**Longitudinal speed of sound, formation energy and bulk modulus for a set of crystals of four elements**

For 12 crystals of four elements we calculated the longitudinal speed of sound, formation energy and bulk modulus with PET-MAD-S 1.6, using UPET, and collected the results in the table below.

```json
[
  {"crystal": "CsNaGeCl6", "structure": "F-43m", "longitudinal speed of sound (km/s)": 3.4, "formation energy (eV/atom)": -1.49, "bulk modulus (GPa)": 18.4},
  {"crystal": "Sc3Ga2InN6", "structure": "C2", "longitudinal speed of sound (km/s)": 7.9, "formation energy (eV/atom)": -1.12, "bulk modulus (GPa)": 213.8},
  {"crystal": "MgZn3Te2Se2", "structure": "P3m1", "longitudinal speed of sound (km/s)": 3.9, "formation energy (eV/atom)": -0.80, "bulk modulus (GPa)": 47.5},
  {"crystal": "HfNbSiC", "structure": "R3m", "longitudinal speed of sound (km/s)": 5.6, "formation energy (eV/atom)": -0.67, "bulk modulus (GPa)": 166.8},
  {"crystal": "Al5Sb2AsN2", "structure": "C2", "longitudinal speed of sound (km/s)": 5.9, "formation energy (eV/atom)": -0.53, "bulk modulus (GPa)": 89.1},
  {"crystal": "TiTa2Nb2Ru5", "structure": "P4/mmm", "longitudinal speed of sound (km/s)": 4.6, "formation energy (eV/atom)": -0.42, "bulk modulus (GPa)": 180.1},
  {"crystal": "Ta2NbW3C5", "structure": "P1", "longitudinal speed of sound (km/s)": 5.9, "formation energy (eV/atom)": -0.31, "bulk modulus (GPa)": 301.9},
  {"crystal": "Ga2In4Sb3P3", "structure": "C2", "longitudinal speed of sound (km/s)": 4.2, "formation energy (eV/atom)": -0.28, "bulk modulus (GPa)": 54.5},
  {"crystal": "Ga3In2As3N2", "structure": "C2", "longitudinal speed of sound (km/s)": 5.0, "formation energy (eV/atom)": -0.28, "bulk modulus (GPa)": 87.2},
  {"crystal": "ZnCdSn6Te8", "structure": "I4/mmm", "longitudinal speed of sound (km/s)": 3.2, "formation energy (eV/atom)": -0.28, "bulk modulus (GPa)": 39.7},
  {"crystal": "AlGaW2B2", "structure": "Amm2", "longitudinal speed of sound (km/s)": 6.3, "formation energy (eV/atom)": -0.26, "bulk modulus (GPa)": 255.5},
  {"crystal": "Tl2CuAgTe4", "structure": "I-4", "longitudinal speed of sound (km/s)": 3.0, "formation energy (eV/atom)": -0.19, "bulk modulus (GPa)": 42.9}
]
```

The longitudinal speed of sound ranges from 3.0 km/s for Tl2CuAgTe4 to 7.9 km/s for Sc3Ga2InN6. Across the table, a higher bulk modulus tends to go with a higher longitudinal speed of sound.

TiTa2Nb2Ru5 and Al5Sb2AsN2 go against this tendency. TiTa2Nb2Ru5 has the higher bulk modulus of the two (180.1 GPa against 89.1 GPa), yet its longitudinal speed of sound (4.6 km/s) is lower than that of Al5Sb2AsN2 (5.9 km/s). Of the crystals in the table, 3 contain tellurium. Their longitudinal speed of sound averages 3.4 km/s, while the other crystals average 5.4 km/s.